# Point defects in crystals that contain antimony: calculated density of states near the Fermi level, maximum shift of a host atom and defect formation energy

The table below lists the density of states near the Fermi level, maximum shift of a host atom and defect formation energy of 8 point defects in crystals that contain antimony, all of which were calculated with PBEsol in the unnamed plane-wave code.

```json
[
  {"crystal": "GaIn4Sb5", "crystal structure": "R3m", "defect": "Sb interstitial, cell of 31 atoms", "DOS within 0.4 eV of the Fermi level (states/eV per atom)": 0.1, "max. shift of a host atom (Å)": 1.6, "defect formation energy (eV)": 1.8},
  {"crystal": "ZnSnSbAs", "crystal structure": "R3m", "defect": "As vacancy, cell of 27 atoms", "DOS within 0.4 eV of the Fermi level (states/eV per atom)": 0.1, "max. shift of a host atom (Å)": 0.6, "defect formation energy (eV)": 1.3},
  {"crystal": "GeSb2Te4", "crystal structure": "R-3m", "defect": "Te interstitial, cell of 29 atoms", "DOS within 0.4 eV of the Fermi level (states/eV per atom)": 0.5, "max. shift of a host atom (Å)": 1.0, "defect formation energy (eV)": 1.9},
  {"crystal": "MgGeSbN", "crystal structure": "P3m1", "defect": "N interstitial, cell of 37 atoms", "DOS within 0.4 eV of the Fermi level (states/eV per atom)": 0.1, "max. shift of a host atom (Å)": 0.6, "defect formation energy (eV)": 0.9},
  {"crystal": "GaIn3Sb2As2", "crystal structure": "Pm", "defect": "Cu interstitial, cell of 33 atoms", "DOS within 0.4 eV of the Fermi level (states/eV per atom)": 0.4, "max. shift of a host atom (Å)": 0.5, "defect formation energy (eV)": 0.5},
  {"crystal": "LaScSb", "crystal structure": "I4/mmm", "defect": "Sb-on-Sc antisite, cell of 30 atoms", "DOS within 0.4 eV of the Fermi level (states/eV per atom)": 1.2, "max. shift of a host atom (Å)": 0.3, "defect formation energy (eV)": -0.3},
  {"crystal": "GaBSb2", "crystal structure": "R3m", "defect": "Ga vacancy, cell of 27 atoms", "DOS within 0.4 eV of the Fermi level (states/eV per atom)": 0.2, "max. shift of a host atom (Å)": 0.4, "defect formation energy (eV)": 0.4},
  {"crystal": "SnSb2Te2S2", "crystal structure": "R-3m", "defect": "Sn-on-Te antisite, cell of 28 atoms", "DOS within 0.4 eV of the Fermi level (states/eV per atom)": 0.3, "max. shift of a host atom (Å)": 0.4, "defect formation energy (eV)": -0.6}
]
```

A general tendency emerges from the data, in that a larger maximum shift of a host atom is usually found in crystals with a higher defect formation energy. One pair that departs from this trend is the Te interstitial in GeSb2Te4 and the Sb interstitial in GaIn4Sb5. Although the defect formation energy of the Te interstitial in GeSb2Te4 is higher (1.9 eV compared with 1.8 eV), its maximum shift of a host atom of 1.0 Å is smaller than the 1.6 Å found for the Sb interstitial in GaIn4Sb5. The calculated defect formation energy reaches its largest value for the Te interstitial in GeSb2Te4, namely 1.9 eV, and its smallest for the Sn-on-Te antisite in SnSb2Te2S2, namely -0.6 eV.